# Table of mean nearest-neighbour distance, density and transverse speed of sound for crystals that contain arsenic

This table gives calculated values of the mean nearest-neighbour distance, density and transverse speed of sound for 8 crystals that contain arsenic. All values come from PET-OMat-S calculations run in UPET.

\begin{tabular}{lrrr}
\hline
crystal & mean nearest-neighbour distance (Å) & density (g/cm³) & transverse speed of sound (km/s) \\
\hline
Al2GaInSbAs3 (Pm) & 2.5558 & 4.56 & 2.60 \\
TiAs (rock salt) & 2.5968 & 5.82 & 2.93 \\
Nb2W2As3P5 (Cm) & 2.5003 & 7.82 & 3.48 \\
AlIn6Sb5As2 (R3m) & 2.7435 & 5.21 & 1.94 \\
Ga2InAs2P (I-4m2) & 2.4891 & 4.89 & 2.62 \\
Al2AsP (Pm) & 2.4138 & 2.99 & 3.78 \\
Al4Ga3Sb5As2 (R3m) & 2.6114 & 4.49 & 2.55 \\
AlBAs2 (P3m1) & 2.2061 & 4.16 & 3.82 \\
\hline
\end{tabular}

As a tendency, a crystal with a higher transverse speed of sound has a smaller mean nearest-neighbour distance. One exception is TiAs, whose transverse speed of sound of 2.93 km/s is higher than the 2.60 km/s of Al2GaInSbAs3, whilst its mean nearest-neighbour distance, 2.5968 Å, is larger than 2.5558 Å. The 3 crystals that contain antimony have a mean transverse speed of sound of 2.36 km/s, the others one of 3.33 km/s.